Calculated shear modulus, minimum optical phonon frequency and elastic constant C13 of crystals of two elements

The shear modulus, minimum optical phonon frequency and elastic constant C13 shown here for 12 crystals of two elements were not measured but calculated, with PBEsol as implemented in the unnamed code.

```
crystal,structure,shear modulus (GPa),min. optical phonon at Γ (cm⁻¹),C13 (GPa)
MoSn2,P6_222,80.4,85,87.2
CoRu,P4/mmm,177.3,176,224.5
Si3N4,P31c,130.4,191,127.2
Pd3Si2,P-3m1,33.6,99,143.9
GePb4,R-3m,10.3,13,27.5
Si13C,R3,68.3,156,49.0
Ge3C,P3m1,48.5,64,54.5
MoSn2,I4/mmm,97.0,152,86.2
Sc2N,I4_1/amd,79.3,202,77.0
V7Ru,I4/mmm,60.9,160,159.6
Cu2Ir,I4/mmm,79.2,130,195.2
Ti5Cu3,P4/mmm,52.0,85,126.4
```

The minimum optical phonon frequency ranged from 13 cm⁻¹ for GePb4 to 202 cm⁻¹ for Sc2N. In most cases, a higher minimum optical phonon frequency was accompanied by a higher shear modulus. An exception to this tendency was V7Ru: its minimum optical phonon frequency was higher than that of MoSn2 (P6_222) (160 cm⁻¹ against 85 cm⁻¹), yet its shear modulus was lower (60.9 GPa against 80.4 GPa).